Crystals that contain nitrogen with their calculated density and volume per atom

Listed are 12 crystals that contain nitrogen and their density and volume per atom. The calculations used PET-OMat-S and were carried out in UPET. The mean atomic mass is given for reference. It is derived from the formula, not computed.

| crystal | mean atomic mass (u) | density (g/cm³) | volume per atom (Å³) |
|---|---|---|---|
| TaNb3N4 (R-3m) | 64 | 9.71 | 11.02 |
| Zr2CN (Pmmn) | 52 | 6.86 | 12.61 |
| ZrVN2 (P3m1) | 43 | 6.72 | 10.51 |
| Y2Sc2GaIn2N7 (Imm2) | 48 | 6.20 | 12.73 |
| GaIn2BN4 (P3m1) | 46 | 6.10 | 12.46 |
| GaInSbN (R3m) | 80 | 5.93 | 22.41 |
| YScGa2N4 (P4mm) | 41 | 5.80 | 11.79 |
| MgZnIN (R3m) | 58 | 5.47 | 17.50 |
| YSc3Al2N6 (Pmm2) | 30 | 4.48 | 11.18 |
| ScGaN2 (P3m1) | 36 | 4.48 | 13.23 |
| MgSiN2 (Ima2) | 20 | 2.78 | 12.01 |
| AlB2N3 (Cc) | 15 | 2.75 | 9.13 |

At one end of the density column stands TaNb3N4 with 9.71 g/cm³. At the other end stands AlB2N3 with 2.75 g/cm³. Crystals with a higher density tend to have a higher mean atomic mass as well. Compare ZrVN2 with MgZnIN. With 6.72 g/cm³ against 5.47 g/cm³, ZrVN2 has the higher density. Its mean atomic mass, however, is lower, at 43 u against 58 u. Although the atoms of MgZnIN are heavier than those of ZrVN2, MgZnIN is less dense. This is because its volume per atom, 17.50 Å³, is larger than that of ZrVN2, 10.51 Å³.